### Bulk modulus, formation energy and Debye temperature of crystals of space group C2/m that contain oxygen

The table below lists bulk modulus, formation energy and Debye temperature for 13 crystals of space group C2/m that contain oxygen, all calculated with MACE-MPA-0 in MACE 0.3.16.

\begin{tabular}{lrrr}
\hline
crystal & bulk modulus (GPa) & formation energy (eV/atom) & elastic Debye temperature (K) \\
\hline
ThHf2O6 & 134 & -3.81 & 361.1 \\
ThZr2O6 & 129 & -3.66 & 409.6 \\
Y4HfTi2SnO14 & 190 & -3.35 & 586.5 \\
MgHfO3 & 127 & -3.31 & 403.6 \\
TiO2 & 167 & -3.21 & 589.2 \\
Ca2TaBiO6 & 133 & -2.69 & 385.7 \\
KHf2RuO6 & 74 & -2.51 & 270.6 \\
ScGa4In3O12 & 162 & -2.11 & 500.1 \\
Y2InCu3O6 & 112 & -2.06 & 342.2 \\
GeSn3O8 & 182 & -1.79 & 550.3 \\
Li4ZnGeO4 & 69 & -1.55 & 489.6 \\
Ca6Ge2SO & 46 & -1.31 & 305.9 \\
AlB5O & 186 & -0.55 & 904.0 \\
\hline
\end{tabular}

The Debye temperature runs from 270.6 K for KHf2RuO6 up to 904.0 K for AlB5O. In most cases the crystal with the higher bulk modulus also has the higher Debye temperature. ThHf2O6 and Li4ZnGeO4 don't fit this. The bulk modulus of ThHf2O6 is higher (134 GPa vs. 69 GPa), but its Debye temperature of 361.1 K is lower than the 489.6 K of Li4ZnGeO4.